Listed: 11 point defects in crystals that contain indium, with their maximum shift of a host atom and outward shift of the neighbours from PBE calculations in VASP.

```
crystal     crystal structure                                               defect  max. shift of a host atom (Å)  mean outward shift of neighbours (Å)
AlInCu2Se4              P-3m1                         Al vacancy, cell of 31 atoms                          0.723                                 0.132
Al2In3P5                  R3m            P vacancy (site 3 of 5), cell of 29 atoms                          0.367                                -0.096
Al3Ga2InN6                 Cm            N vacancy (site 2 of 6), cell of 35 atoms                          0.136                                 0.006
AlInAsP                    Pm           Al vacancy (site 2 of 3), cell of 23 atoms                          0.500                                -0.259
Al2Ga3InN6                 Cm  N vacancy (next to 1 Al and 3 Ga), cell of 23 atoms                          0.088                                -0.018
In2SbP                   P3m1  In vacancy (next to 3 P and 1 Sb), cell of 35 atoms                          0.529                                -0.204
GaIn3N4                  P3m1           In vacancy (site 2 of 3), cell of 31 atoms                          0.326                                 0.201
ScGaInAs3                P3m1                         Sc vacancy, cell of 23 atoms                          1.272                                 0.202
YSc2InN4                 P4mm                         In vacancy, cell of 31 atoms                          0.146                                 0.126
Al3InN4                  P3m1            N vacancy (site 2 of 4), cell of 31 atoms                          0.249                                 0.061
ScAl2InN4                 R3m                  In-on-Sc antisite, cell of 32 atoms                          0.059                                 0.049
```

Maximum shift of a host atom and outward shift of the neighbours appear unrelated in these data. Mean maximum shift of a host atom: 0.167 Å for the 6 crystals that contain nitrogen, 0.678 Å for the rest. Of all entries, the Sc vacancy in ScGaInAs3 has the largest maximum shift of a host atom and the In-on-Sc antisite in ScAl2InN4 the smallest: 1.272 Å and 0.059 Å.